**Results for crystals of space group R3: minimum direct gaps**

For 13 crystals of space group R3, minimum direct gaps were calculated with PBE in CP2K and are given in the table. The mean atomic mass was not calculated but followed from the formula.

```
crystal     minimum direct gap (eV)  mean atomic mass (u)
AlGaO3                        3.692                    29
Si3Ge3N8                      2.885                    30
LiNbSbHO6                     2.809                    32
Ti2GaCuO6                     0.951                    32
AlGa2N3                       2.346                    35
Ga3InO6                       1.929                    42
LiNbAgSbO6                    1.374                    43
LiTaNbAgO6                    2.390                    48
ZrFe2PbO6                     1.105                    51
LuAl2BiO6                     2.843                    53
Nb2PbO6                       2.737                    54
AlBi3O6                       2.520                    75
CsTlPb2F6                     3.925                    87
```

At the top of the range in minimum direct gap stood CsTlPb2F6 with 3.925 eV, and at the bottom Ti2GaCuO6 with 0.951 eV. Across these crystals, the minimum direct gap showed no clear dependence on the mean atomic mass. Of the crystals listed, 10 contain oxygen. Their mean minimum direct gap was 2.235 eV, that of the others 3.052 eV. Calculations of this kind do not show whether all of these crystals can be made, and some of them exist only on paper.